## Calculated densities of states near the Fermi level for crystals that contain silicon

Entries: 7 crystals that contain silicon. Columns: densities of states near the Fermi level, as calculated with PBEsol in Elk. Unlike the other columns, the mean atomic mass needs no calculation: the formula fixes it.

| crystal | structure | DOS within 0.2 eV of the Fermi level (states/eV per atom) | mean atomic mass (u) |
|---|---|---|---|
| Ni3PtSi4 | Cmmm | 0.3 | 60.4 |
| Pd2Si | P-62m | 0.2 | 80.3 |
| Si2GeSn | P3m1 | 0.1 | 61.9 |
| ZrTaSi4 | F222 | 0.2 | 64.1 |
| TaSi2 | fluorite | 0.7 | 79.0 |
| SrAl2Si2 | P-3m1 | 0.1 | 39.6 |
| Cr3MoSi4 | R3 | 1.0 | 45.5 |

This table shows no consistent relation between the density of states near the Fermi level and the mean atomic mass.